Logged here are 7 point defects in crystals that contain sodium with their maximum atomic spin moment and gap between filled and empty levels, computed at the PBEsol level using Quantum ESPRESSO 7.5. Before these calculations, all structures were relaxed with PBE.

```
crystal,crystal structure,defect,max. spin moment of an atom (μB),gap between filled and empty levels (eV)
Na5ReO6,C2/m,"Na vacancy (site 3 of 3), cell of 35 atoms",0.2,0.00
NaBiBr2F2,P4mm,"Br-on-Na antisite, +2% biaxial strain in the (001) plane, cell of 24 atoms",0.9,0.39
Na3BN2,P2_1/c,"Hg-doped, cell of 24 atoms",0.4,0.04
NaNbO3,R3c,16.7% N,0.6,0.00
Na2TaNbO6,R-3,"Na-on-Nb antisite, cell of 40 atoms",0.4,0.00
NaH,I4/mmm,"H interstitial, +1% biaxial strain in the (001) plane, cell of 33 atoms",0.0,0.56
NaYF4,R-3m,6.25% O,0.8,0.82
```

Sorting by gap between filled and empty levels does not bring the maximum atomic spin moment into any recognisable order here. Of the crystals listed, 3 contain oxygen. Their mean gap between filled and empty levels is 0.00 eV, whilst the others come to 0.45 eV.